Calculated formation energy and lattice parameter b of crystals of space group I2_12_12_1 that contain phosphorus

I've put the formation energy and lattice parameter b of 9 crystals of space group I2_12_12_1 that contain phosphorus into the table below. The figures come from r2SCAN calculations run in the unnamed plane-wave code. Just to be clear, the mean atomic masses are not computed results but are simply derived from the formulae.

| crystal | formation energy (eV/atom) | b (Å) | mean atomic mass (u) |
|---|---|---|---|
| CdSnAsP | -0.1884 | 6.0611 | 84.3 |
| MgPbAsP | -0.2463 | 6.1030 | 84.4 |
| ZnSnSbP | -0.1330 | 5.9821 | 84.2 |
| ZnSnBiP | -0.0387 | 6.0748 | 106.0 |
| CdGeAsP | -0.1574 | 5.9055 | 72.7 |
| CdSiAsP | -0.2431 | 5.8426 | 61.6 |
| Al3AgAsPTe2 | -0.5183 | 5.7898 | 68.7 |
| ZnGeSbP | -0.1003 | 5.8053 | 72.7 |
| MgSiAsP | -0.4716 | 5.8536 | 39.6 |

On the whole, crystals with a higher mean atomic mass also have a larger lattice parameter b, though not without exceptions. Al3AgAsPTe2 goes against this: its mean atomic mass is higher than that of MgSiAsP (68.7 u against 39.6 u), yet its lattice parameter b is smaller (5.7898 Å against 5.8536 Å).